### Calculated maximum zone-centre phonon frequency without LO shift and band gap of crystals of space group R3m that contain selenium

For 8 crystals of space group R3m that contain selenium, the maximum zone-centre phonon frequency without LO shift and band gap were calculated in VASP 6.6.1 at the PBE level and are listed below. Unlike the other columns, the mean atomic mass is taken from the formula rather than calculated.

| crystal | max. phonon at Γ, no LO shift (cm⁻¹) | band gap (eV) | mean atomic mass (u) |
|---|---|---|---|
| NaBiSeS | 215.8 | 1.3 | 85.75 |
| NaAsSeS | 255.3 | 0.9 | 52.24 |
| NaSbSeS | 225.1 | 0.8 | 63.95 |
| NaPSeS | 335.4 | 0.6 | 41.25 |
| MgHgSe2 | 258.6 | 0.2 | 95.71 |
| ZnHg4Se5 | 200.9 | 0.0 | 126.26 |
| Hg2TeSe | 147.7 | 0.0 | 151.94 |
| Zr2FeRuSe2 | 253.8 | 0.0 | 82.88 |

Crystals with a higher maximum zone-centre phonon frequency without LO shift mostly have a lower mean atomic mass, though not in every case. Against the tendency, MgHgSe2 shows a higher maximum zone-centre phonon frequency without LO shift than NaSbSeS (258.6 cm⁻¹ vs. 225.1 cm⁻¹), while its mean atomic mass is higher (95.71 u vs. 63.95 u).

For the 3 entries that contain mercury, the mean maximum zone-centre phonon frequency without LO shift comes to 202.4 cm⁻¹. For the rest it is 257.1 cm⁻¹. Maximum zone-centre phonon frequency without LO shift decreases at every step of the series NaPSeS 335.4 cm⁻¹, NaAsSeS 255.3 cm⁻¹, NaSbSeS 225.1 cm⁻¹, NaBiSeS 215.8 cm⁻¹, where a single element moves down its group.